### Calculated density of states near the Fermi level, Fermi velocity, density and volume per atom for crystals of three elements

The table lists 13 crystals of three elements together with their density of states near the Fermi level, Fermi velocity, density and volume per atom, as calculated with PBEsol in Quantum ESPRESSO 7.5.

```
crystal                DOS within 0.2 eV of the Fermi level (states/eV per atom)  mean Fermi velocity (×10⁵ m/s)  density (g/cm³)  volume per atom (Å³)
NbRuN2 (Pmm2)                                                               0.50                             3.5            8.814                 10.46
TaVH (Cm)                                                                   0.62                             4.5           11.710                 11.01
CoCu2Pt (Pmmm)                                                              1.08                             2.6           12.991                 12.18
CoIrRu (I4mm)                                                               1.20                             4.1           15.454                 12.62
ScNi2Sb (Heusler)                                                           0.48                             3.7            8.030                 14.69
InCuPt2 (P4/mmm)                                                            0.26                             6.2           15.632                 15.10
TiInRh2 (Heusler)                                                           0.93                             2.5           10.036                 15.24
TaNbSi2 (Immm)                                                              0.47                             7.5            8.911                 15.38
TaW2Mo (P2/m)                                                               0.38                             7.7           16.761                 15.96
AlCuGe (half-Heusler)                                                       0.21                             7.6            5.503                 16.41
MgNiSb (half-Heusler)                                                       0.47                             6.9            6.264                 18.09
Zn2TeSe (R-3m)                                                              0.32                             6.3            6.862                 20.41
Ag2TeSe (R-3m)                                                              0.47                             8.0            8.129                 21.57
```

The volume per atom is largest for Ag2TeSe and smallest for NbRuN2, with values of 21.57 Å³ and 10.46 Å³. On the whole, the volume per atom follows the Fermi velocity upward, although some crystals may not fit the trend. A case that breaks the pattern is TaVH next to TiInRh2. Its Fermi velocity is higher, 4.5 ×10⁵ m/s compared with 2.5 ×10⁵ m/s, and still its volume per atom is smaller, 11.01 Å³ compared with 15.24 Å³. Compare InCuPt2 and Zn2TeSe. Their Fermi velocity values, 6.2 ×10⁵ m/s and 6.3 ×10⁵ m/s, are nearly equal, whereas their volume per atom values, 15.10 Å³ and 20.41 Å³, are clearly apart.